## Point defects in crystals that contain selenium, change in volume per atom, maximum gap near the Fermi level and distance to the site's neighbours

This entry lists 8 point defects in crystals that contain selenium together with their change in volume per atom, maximum gap near the Fermi level and distance to the site's neighbours, which I obtained from PBEsol calculations in VASP 6.6.1.

| crystal | crystal structure | defect | change in volume (%) | max. gap near the Fermi level (eV) | mean distance to neighbours (Å) |
|---|---|---|---|---|---|
| MgHgTeSe | Pmm2 | 12.5% P | -2.074 | 0.48 | 2.4682 |
| Ga2BiSe4 | P4/nnc | Zn-doped, cell of 28 atoms | -1.542 | 1.52 | 2.4679 |
| Mg8TeSeS6 | Cm | 6.25% Al | -0.180 | 1.44 | 2.3399 |
| Zn2SeS | I-42m | 25% P | 0.070 | 1.45 | 2.3131 |
| CdSeO3 | Pnma | 8.33% N | 0.774 | 2.24 | 1.7547 |
| ZnCd3Se2S2 | P3m1 | Cl-doped, cell of 32 atoms | 1.073 | 0.45 | 2.7386 |
| AlGaAg2Se4 | I-4 | Hg-doped, cell of 32 atoms | 1.379 | 0.57 | 2.6264 |
| Zn2Cd2SeS3 | Pm | 8.33% Sb | 2.076 | 0.63 | 2.6274 |

Of all entries, CdSeO3 with 8.33% N comes out with the largest maximum gap near the Fermi level (2.24 eV), while Cl-doped ZnCd3Se2S2 has the smallest (0.45 eV). As a rule, a larger maximum gap near the Fermi level goes with a smaller distance to the site's neighbours in this table. An exception I find is Zn2Cd2SeS3 with 8.33% Sb, whose maximum gap near the Fermi level (0.63 eV) is larger than that of MgHgTeSe with 12.5% P (0.48 eV) while its distance to the site's neighbours (2.6274 Å) is larger than that of MgHgTeSe with 12.5% P (2.4682 Å).